GPAW was used with WC to calculate the maximum atomic spin moment and maximum gap near the Fermi level of 10 point defects in crystals that contain nitrogen. The table gives the results. All structures had first been relaxed with r2SCAN.

```
crystal     crystal structure                                      defect  max. spin moment of an atom (μB)  max. gap near the Fermi level (eV)
Si3N4                   I-43d                  Ga-doped, cell of 28 atoms                             0.037                                3.84
Si5GeN8                    Pm                                     12.5% C                             0.224                                2.61
AlN                  wurtzite            H interstitial, cell of 49 atoms                             0.184                                2.24
Zn3MoN4                Pmn2_1                   O-doped, cell of 32 atoms                             0.469                                1.99
Al5GaN6                  P31m                  Si-doped, cell of 36 atoms                             0.209                                1.45
Al3Ga2InN6                 Cm  Al vacancy (site 3 of 3), cell of 35 atoms                             0.254                                1.33
CaLiN                    Pnma                Ca vacancy, cell of 23 atoms                             0.187                                1.13
Al2GaInN4               P-42m            N interstitial, cell of 33 atoms                             0.186                                0.67
Zr3Si3N8                   R3                  Ge-doped, cell of 28 atoms                             0.099                                0.58
Li3N                   P6/mmm                   C-doped, cell of 32 atoms                             0.204                                0.50
```

Knowing the maximum gap near the Fermi level of a crystal in this table says little about its maximum atomic spin moment. The maximum atomic spin moment is largest for O-doped Zn3MoN4 and smallest for Ga-doped Si3N4. The values are 0.469 μB and 0.037 μB.